**Crystals of space group R-3m compared by densities of states near the Fermi level**

This table collects 17 crystals of space group R-3m together with their densities of states near the Fermi level. The values come from calculations with PBE, run in FLEUR MaX-R8.1. The mean atomic mass is worked out from the formula, not from the calculations.

\begin{tabular}{lrr}
\hline
crystal & DOS within 0.2 eV of the Fermi level (states/eV per atom) & mean atomic mass (u) \\
\hline
Hg2SeS & 0.507 & 128.1 \\
Nb3VN4 & 0.619 & 48.2 \\
Cu3Ir & 0.602 & 95.7 \\
Ni4CuAgSn2 & 0.560 & 80.5 \\
ZrMoC2 & 0.325 & 52.8 \\
TiAl & 1.113 & 37.4 \\
CrPd3 & 1.215 & 92.8 \\
CaCd2Ag4Sn & 0.371 & 101.9 \\
Au3Pd3Sn2 & 0.425 & 143.4 \\
AlPt & 0.271 & 111.0 \\
Cd2AsBr & 0.216 & 94.9 \\
Ti4CN3 & 0.379 & 30.7 \\
Sn5Bi & 0.444 & 133.8 \\
In2Cu3Rh3 & 0.717 & 91.1 \\
ZrHf2Ti2N5 & 0.396 & 61.4 \\
Ti2Co3Ag & 1.493 & 63.4 \\
Al4CoRh & 0.500 & 45.0 \\
\hline
\end{tabular}

The highest density of states near the Fermi level belongs to Ti2Co3Ag (1.493 states/eV per atom), and the lowest to Cd2AsBr (0.216 states/eV per atom). Knowing the mean atomic mass of a crystal here does not tell you much about its density of states near the Fermi level. The 4 crystals that contain titanium have a mean density of states near the Fermi level of 0.845 states/eV per atom. For the others, the mean is 0.521 states/eV per atom.